We calculated the band gaps of 6 crystals that contain gallium with LDA in SIESTA. The table reports the results. Before these calculations, the structures were relaxed with r2SCAN. The mean atomic mass is not a result of the calculations. It follows directly from the formula.

| crystal | structure | mean atomic mass (u) | band gap (eV) |
|---|---|---|---|
| Y2AlGaO6 | R3 | 37.05 | 3.45 |
| GaAl3N4 | Pmm2 | 25.84 | 2.63 |
| GaCuSiSe4 | Aem2 | 68.18 | 0.40 |
| GaIn6As7 | R3m | 91.65 | 0.00 |
| Ga4Co3Ir | Im-3m | 80.99 | 0.00 |
| MgGaAu2 | P6_3/mmc | 121.99 | 0.00 |

As a rule, a higher mean atomic mass goes with a smaller band gap, though the rule need not hold for every pair. Y2AlGaO6 and GaAl3N4 form an exception. The mean atomic mass of Y2AlGaO6 (37.05 u) is higher than that of GaAl3N4 (25.84 u). Even so, the band gap of Y2AlGaO6 (3.45 eV) is larger than that of GaAl3N4 (2.63 eV).